## Electron affinity, surface energy and band gap of films that contain copper

Listed below are 6 films that contain copper together with their electron affinity, surface energy and band gap, each obtained from a PBE calculation in the unnamed plane-wave code.

| crystal | crystal structure | film | electron affinity (eV) | surface energy (J/m²) | band gap (eV) |
|---|---|---|---|---|---|
| CoCu2O3(100) | Pmmn | 3.8 Å | 5.656 | 0.4 | 0.2 |
| InCuO2(11-20) | R-3m | 5.0 Å | 4.341 | 0.9 | 0.3 |
| CuInS2(11-20) | P6_3/mmc | 9.8 Å | 4.588 | 0.3 | 0.9 |
| LaInCu2O4(010) | C2/m | 5.5 Å | 2.964 | 0.6 | 1.0 |
| GaCuS2(100) | Pmn2_1 | 3.8 Å | 4.065 | 0.2 | 1.1 |
| LiCuS(11-20) | P6_3/mmc | 3.9 Å | 1.798 | 0.4 | 2.4 |

On balance, a larger band gap goes with a smaller electron affinity in this set. One departure from the trend involves CuInS2(11-20) and InCuO2(11-20). The band gap is 0.9 eV for CuInS2(11-20) and 0.3 eV for InCuO2(11-20), whereas the electron affinity is 4.588 eV and 4.341 eV respectively, so the electron affinity of CuInS2(11-20) is larger despite its larger band gap. The largest band gap in the table belongs to LiCuS(11-20) (2.4 eV). The smallest band gap belongs to CoCu2O3(100) (0.2 eV).